Calculations with r2SCAN, carried out in the unnamed code, yielded the gap between filled and empty levels and change in volume per atom of the 11 point defects in crystals that contain carbon shown in the table.

```
crystal  crystal structure                      defect  gap between filled and empty levels (eV)  change in volume (%)
KCaCO3F              P-6m2  Na-doped, cell of 28 atoms                                      5.00                -2.436
HfSi4C5                I-4   N-doped, cell of 40 atoms                                      0.00                -0.579
K2PtC2               P-3m1   N-doped, cell of 30 atoms                                      0.00                 0.171
Na2CO3                C2/m                     12.5% B                                      0.33                 0.581
CsCuC2            P4_2/mmc   P-doped, cell of 32 atoms                                      0.23                 0.803
MgCN2             P6_3/mmc  In-doped, cell of 72 atoms                                      0.00                 1.580
SiC            zinc blende   S-doped, cell of 54 atoms                                      0.03                 1.720
ZnCN2                I-42d  Hg-doped, cell of 48 atoms                                      3.04                 2.148
Al4CO4              Cmc2_1                    6.25% Pb                                      1.00                 2.615
Si4GeC5                R3m  Bi-doped, cell of 40 atoms                                      0.00                 3.368
CuCSN                  R3m                    6.25% Cd                                      0.60                 3.492
```

The 3 crystals that contain oxygen have a mean gap between filled and empty levels of 2.11 eV, against 0.49 eV for the remaining ones. The change in volume per atom and the gap between filled and empty levels vary largely independently of each other in the table.